Maximum atomic spin moment, band gap and bulk modulus of crystals that contain barium

With r2SCAN in the unnamed plane-wave code, the maximum atomic spin moment, band gap and bulk modulus were calculated for 10 crystals that contain barium. The table collects the results. Of the listed quantities, only the mean atomic mass is not a calculated result, since the formula fixes it.

| crystal | structure | max. spin moment of an atom (μB) | mean atomic mass (u) | band gap (eV) | bulk modulus (GPa) |
|---|---|---|---|---|---|
| BaMnF6 | Fm-3m | 2.57 | 38 | 3.61 | 45 |
| Ba2Fe2Se2Cl2O | I4/mmm | 3.52 | 70 | 0.00 | 58 |
| Ba2Fe2H2Se2O | I4/mmm | 3.47 | 62 | 0.00 | 60 |
| Ba2Fe2Se2OF2 | I4/mmm | 3.47 | 66 | 0.00 | 71 |
| Ba2InOsO6 | Fm-3m | 1.37 | 68 | 1.03 | 161 |
| Ba2GaOsO6 | Fm-3m | 1.35 | 63 | 0.79 | 173 |
| Ba2AlRuO6 | Fm-3m | 1.69 | 50 | 0.63 | 175 |
| Ba2AlOsO6 | Fm-3m | 1.35 | 59 | 0.60 | 180 |
| BaCaAlRuO6 | F-43m | 1.69 | 40 | 0.57 | 183 |
| Ba2TiRuO6 | P4/mmm | 1.12 | 52 | 0.00 | 184 |

Across the table, a lower bulk modulus is mostly found in crystals whose maximum atomic spin moment is larger. For BaCaAlRuO6 and Ba2GaOsO6 the tendency is reversed: maximum atomic spin moment 1.69 μB against 1.35 μB, bulk modulus 183 GPa against 173 GPa, so BaCaAlRuO6 has the larger maximum atomic spin moment but the higher bulk modulus. Not all of the crystals here are known to be makeable, and calculations like these cannot show it. Some exist only on paper.